Calculated distance to the site's neighbours, substitution energy, change in volume per atom and gap between filled and empty levels of point defects in crystals that contain oxygen

Listed here are 10 point defects in crystals that contain oxygen with their distance to the site's neighbours, substitution energy, change in volume per atom and gap between filled and empty levels. I obtained every value from HSE06 calculations run in the unnamed plane-wave code.

```
crystal     crystal structure                      defect  mean distance to neighbours (Å)  substitution energy (eV)  change in volume (%)  gap between filled and empty levels (eV)
BaTiO3                   P4mm  Sr-doped, cell of 40 atoms                            2.801                      −0.2                −1.040                                       3.4
BiVO4                  I4_1/a   P-doped, cell of 24 atoms                            2.571                       0.2                 7.319                                       3.0
MgO2                     Pa-3  Te-doped, cell of 48 atoms                            2.399                      10.1                 4.399                                       1.5
LiTaO3                    R3c   S-doped, cell of 40 atoms                            2.346                       4.4                 3.692                                       3.6
MgMoO4                   C2/m   P-doped, cell of 48 atoms                            2.242                       7.3                 4.954                                       1.6
Sr3V2O8                  R-3m   P-doped, cell of 52 atoms                            2.228                       6.2                 4.188                                       1.8
Ga4InCu3O8               Pmm2  Pb-doped, cell of 32 atoms                            2.151                       4.9                 5.159                                       0.0
Sc2O3                    C2/m  Sn-doped, cell of 30 atoms                            2.148                       7.7                 1.512                                       0.0
In2Si2O7                 C2/m  Ge-doped, cell of 33 atoms                            2.113                       2.6                −1.004                                       1.1
Sc2Ge2O7                 C2/m  Si-doped, cell of 33 atoms                            1.636                      −3.6                −1.426                                       6.5
```

As a rule, a larger gap between filled and empty levels goes with a lower substitution energy here, with some exceptions. The tendency does not hold for P-doped Sr3V2O8 and Ge-doped In2Si2O7. Although P-doped Sr3V2O8 has the larger gap between filled and empty levels, 1.8 eV compared with 1.1 eV, its substitution energy of 6.2 eV is higher than the 2.6 eV of Ge-doped In2Si2O7. Another case I noted: the gap between filled and empty levels of Te-doped MgO2 is larger than that of Pb-doped Ga4InCu3O8 (1.5 eV and 0.0 eV), while its substitution energy, at 10.1 eV, is higher than the 4.9 eV I obtained for Pb-doped Ga4InCu3O8. All defects here are neutral. Their energies refer to atoms exchanged with the pure elements.